For each of 19 crystals of four elements, the table gives the Poisson's ratio, bulk modulus and volume per atom as calculated with PET-OMat-S in UPET.

```
crystal               Poisson's ratio  bulk modulus (GPa)  volume per atom (Å³)
B8BiSb3As4 (I-4m2)             0.1736              105.27                  16.4
VW2MoSi8 (Cmmm)                0.1954              199.97                  13.5
HfMn6Ge2Sn4 (P6/mmm)           0.2042              100.36                  16.1
Ti4AlSi4Ge3 (C2)               0.2153              119.93                  15.2
La3Al2FeO9 (Cmmm)              0.2165              163.06                  11.2
Al2Ga2SbAs3 (Cmm2)             0.2388               57.40                  25.2
Al2Ga3InN6 (Cm)                0.2494              165.50                  12.0
Cr4MoAs4C (P3m1)               0.2538              164.65                  13.2
Ba2SnPbS4 (P2_1)               0.2705               24.98                  31.6
CdCo6Cu2Si3 (Cmmm)             0.2899              171.34                  11.6
LaFePdGe2 (F222)               0.3002               84.39                  19.1
MnFeNi3Pd3 (P-4m2)             0.3105              161.01                  13.1
Mg3Zn5Cd2Te10 (Pm)             0.3112               37.77                  32.4
AlFePtRh (Pmmm)                0.3269              183.11                  14.0
TiNbCoRu (P4mm)                0.3271              186.04                  14.7
Ni3PdIr2Si3 (Amm2)             0.3381              212.25                  12.5
Mg2Cd4Se3S3 (P3m1)             0.3500               48.80                  27.0
MgCdCuO3 (Cmcm)                0.3531              107.48                  12.7
NiPd3Pt2Si3 (Amm2)             0.4163              175.96                  14.0
```

Crystals with a larger volume per atom mostly have a lower bulk modulus. The tendency does not hold for VW2MoSi8 and La3Al2FeO9. With 13.5 Å³ against 11.2 Å³, VW2MoSi8 has the larger volume per atom, but its bulk modulus, 199.97 GPa, is higher than that of La3Al2FeO9, 163.06 GPa. In this set, Ni3PdIr2Si3 has the highest bulk modulus and Ba2SnPbS4 the lowest bulk modulus, with values of 212.25 GPa and 24.98 GPa. For the crystals that contain magnesium, 3 in all, the mean bulk modulus comes to 64.68 GPa, against 142.20 GPa for the remaining ones. Although Ni3PdIr2Si3 and MgCdCuO3 match closely in volume per atom (12.5 Å³ against 12.7 Å³), their bulk modulus is clearly different (212.25 GPa against 107.48 GPa).